Computed maximum atomic spin moment and gap between filled and empty levels for point defects in crystals that contain zinc

The table lists the maximum atomic spin moment and gap between filled and empty levels of 6 point defects in crystals that contain zinc. All values come from calculations with DD-r2SCANH in the unnamed code. Before these calculations, a relaxation with r2SCAN fixed the crystal structures.

```
crystal     crystal structure                            defect  max. spin moment of an atom (μB)  gap between filled and empty levels (eV)
InGaZnO4                  R3m         V-doped, cell of 28 atoms                              1.72                                      3.57
KZn2BBr2O3                R32       B vacancy, cell of 35 atoms                              0.92                                      2.70
ZnO                  wurtzite        Au-doped, cell of 36 atoms                              0.37                                      1.86
Mg2ZnCd2S5               Imm2        As-doped, cell of 30 atoms                              0.40                                      1.61
Ba2ZnAsN               P2_1/m  N interstitial, cell of 31 atoms                              0.23                                      1.27
Cu2ZnSnS4                 I-4        Bi-doped, cell of 40 atoms                              0.11                                      0.02
```

V-doped InGaZnO4 shows the largest maximum atomic spin moment in the table, at 1.72 μB, while Bi-doped Cu2ZnSnS4 shows the smallest maximum atomic spin moment, at 0.11 μB. A larger gap between filled and empty levels generally goes along with a larger maximum atomic spin moment in this table, although the trend is not strict. Au-doped ZnO runs against this trend. Its gap between filled and empty levels is larger than that of As-doped Mg2ZnCd2S5 (1.86 eV against 1.61 eV), yet its maximum atomic spin moment is smaller (0.37 μB against 0.40 μB). The mean maximum atomic spin moment is 1.00 μB for the 3 crystals that contain oxygen and 0.25 μB for all other entries.